The mean nearest-neighbour distance and density of states near the Fermi level of films with (001) faces that contain tantalum

For this exercise, the mean nearest-neighbour distance and density of states near the Fermi level of 9 films with (001) faces that contain tantalum were calculated with PBEsol, using GPAW, and collected in the table below.

```
crystal            crystal structure                     film  mean nearest-neighbour distance (Å)  DOS within 0.2 eV of the Fermi level (states/eV per atom)
TaNbW(001)                         –  14 Å, Nb at the surface                                2.744                                                       0.75
Ta(001)                          bcc                    4.9 Å                                2.726                                                       0.77
Ta2W4Mo3(001)                      –  14 Å, Ta at the surface                                2.704                                                       0.93
TaNb2C3(001)                  I4/mmm                    6.7 Å                                2.151                                                       0.38
TaW2(001)                          –   14 Å, W at the surface                                2.712                                                       0.61
Zr2Ta3C5(001)                      –  11 Å, Zr at the surface                                2.212                                                       0.34
Ta3Pt2Si3Ge(001)                   –  13 Å, Pt at the surface                                2.601                                                       0.54
Ta3Pt2Si2Ge2(001)                  –  13 Å, Pt at the surface                                2.614                                                       0.58
TaReW(001)                         –  14 Å, Re at the surface                                2.661                                                       0.63
```

The table showed a tendency for the density of states near the Fermi level to be higher in crystals whose mean nearest-neighbour distance was larger. For TaNbW(001) compared with Ta2W4Mo3(001), the tendency was reversed. The mean nearest-neighbour distance was 2.744 Å against 2.704 Å, while the density of states near the Fermi level was 0.75 states/eV per atom against 0.93 states/eV per atom, so TaNbW(001) had the larger mean nearest-neighbour distance and still the lower density of states near the Fermi level. Of all entries, TaNbW(001) had the largest mean nearest-neighbour distance (2.744 Å) and TaNb2C3(001) the smallest mean nearest-neighbour distance (2.151 Å).